Results for crystals of space group Pmc2_1, volume per atom and density

With PET-OMat-S in UPET 0.3.1, the volume per atom and density were calculated for 11 crystals of space group Pmc2_1. The results are listed in the table. The mean atomic mass was not calculated here. It is given by the chemical formula alone.

| crystal | volume per atom (Å³) | mean atomic mass (u) | density (g/cm³) |
|---|---|---|---|
| Al2AsP | 22.1 | 40 | 2.997 |
| AlSbN2 | 16.8 | 44 | 4.361 |
| AlInAs2 | 26.4 | 73 | 4.594 |
| TiAl2Ni | 14.4 | 40 | 4.622 |
| Ga2PN | 15.9 | 46 | 4.816 |
| Ti2SeS | 16.5 | 52 | 5.215 |
| Ti2SiGe | 15.6 | 49 | 5.242 |
| In2SbAs | 33.0 | 107 | 5.357 |
| ZrRuSi2 | 16.0 | 62 | 6.449 |
| HfPtSi2 | 16.6 | 107 | 10.742 |
| TaAl2Pt | 16.1 | 107 | 11.105 |

In most cases, a higher mean atomic mass goes with a higher density. Exceptions may occur. One exception is AlInAs2 compared with Ti2SiGe: AlInAs2 has the higher mean atomic mass of the two (73 u against 49 u), yet its density is lower (4.594 g/cm³ against 5.242 g/cm³). Why is AlInAs2 less dense than Ti2SiGe despite heavier atoms? The volume per atom is 26.4 Å³ for AlInAs2 and 15.6 Å³ for Ti2SiGe. Density equals the mean atomic mass divided by this volume, so the larger volume of AlInAs2 explains the result. The density ranges from 2.997 g/cm³ for Al2AsP to 11.105 g/cm³ for TaAl2Pt.